Calculated mean nearest-neighbour distance, density and formation energy of crystals of two elements

For 13 crystals of two elements, we collect here the mean nearest-neighbour distance, density and formation energy as obtained from PBEsol calculations carried out in VASP 6.6.1. Unlike the other columns, the mean atomic mass is fixed by the formula and needs no calculation.

```
crystal  structure  mean nearest-neighbour distance (Å)  density (g/cm³)  mean atomic mass (u)  formation energy (eV/atom)
NiPt         P-3m1                                 2.51             16.1                126.89                      0.0554
Co2Ag       P4/mmm                                 2.51              7.8                 75.25                      1.2095
PdC6        P6/mmm                                 1.58              4.5                 25.50                      0.3219
GeTe           R3m                                 2.83              6.3                100.11                     -0.0964
LuPt5       P6/mmm                                 2.71             18.2                191.73                     -0.5889
Al9Rh2      P2_1/c                                 2.51              4.3                 40.79                     -0.5026
TaGe2       P6_222                                 2.65             11.4                108.74                     -0.3136
SiSn      wurtzite                                 2.59              4.5                 73.40                      0.1501
NbHg6        Fm-3m                                 3.03             13.7                185.21                      0.0924
Sb2O3         Pccn                                 2.02              6.0                 58.30                     -1.4075
Fe5Ni         C2/m                                 2.43              8.4                 56.32                      0.0386
PtBi     CsCl type                                 3.00             16.1                202.03                     -0.0287
FeAg          Cmmm                                 2.61              9.5                 81.86                      0.4487
```

A higher mean atomic mass generally goes along with a higher density in this set. Among the departures from this tendency is GeTe. Its mean atomic mass of 100.11 u exceeds the 56.32 u of Fe5Ni, whereas its density (6.3 g/cm³) is lower than the 8.4 g/cm³ found for Fe5Ni. The lower density of GeTe follows from the space its atoms occupy. Its volume per atom is 26.2 Å³, compared with 11.1 Å³ for Fe5Ni, and this outweighs the heavier atoms, because density is mean atomic mass over volume per atom. The mean density is 16.8 g/cm³ among the 3 crystals that contain platinum and 7.6 g/cm³ among the remaining ones.